# Crystals of space group P-42_1m: calculated maximum atomic spin moment, density, band gap and mean nearest-neighbour distance

The table below lists the maximum atomic spin moment, density, band gap and mean nearest-neighbour distance of 9 crystals of space group P-42_1m, calculated with PBEsol in VASP.

```
crystal  max. spin moment of an atom (μB)  density (g/cm³)  band gap (eV)  mean nearest-neighbour distance (Å)
TiTaO4                               0.56            7.268            0.0                                1.986
Ta2CuO6                              0.63            8.467            0.0                                1.922
TiVO4                                0.93            4.503            0.0                                1.898
VGeO4                                0.98            5.405            0.0                                1.902
NbVO4                                1.61            5.350            0.0                                1.964
Cr3GeP                               1.70            6.373            0.0                                2.272
TaVO4                                1.73            7.548            0.0                                1.968
VCr2O6                               2.25            4.891            0.0                                1.871
Li2MnF6                              2.93            3.001            0.0                                1.810
```

Sorting the table by mean nearest-neighbour distance shows the density generally increasing as well, with some exceptions. Compare Cr3GeP with Ta2CuO6: the former has the larger mean nearest-neighbour distance, at 2.272 Å against 1.922 Å, but its density of 6.373 g/cm³ is lower than the 8.467 g/cm³ of Ta2CuO6.